We used VASP with PBE to calculate the formation energy and volume per atom of 8 crystals of space group P4mm that contain nickel. The table shows what came out. We did not need any calculation for the mean atomic mass, because it comes straight from the formula.

```
crystal       mean atomic mass (u)  formation energy (eV/atom)  volume per atom (Å³)
NiBiO3                          63                      -0.924                 11.79
CoNiSiGe                        55                      -0.218                 12.08
Al2NiRu                         53                      -0.679                 12.90
FeCoNi2Si8                      38                      -0.395                 13.05
Al7Ni2Cu3Ru2                    50                      -0.485                 13.12
Ti4Al11Ni                       34                      -0.394                 15.48
La2Ni4Ge3P                      76                      -0.777                 16.98
Pr2Ga7Ni                        83                      -0.546                 19.59
```

The volume per atom and the mean atomic mass do not seem to be connected in any clear way here. Of all the crystals in the table, Pr2Ga7Ni has the largest volume per atom (19.59 Å³) and NiBiO3 the smallest (11.79 Å³).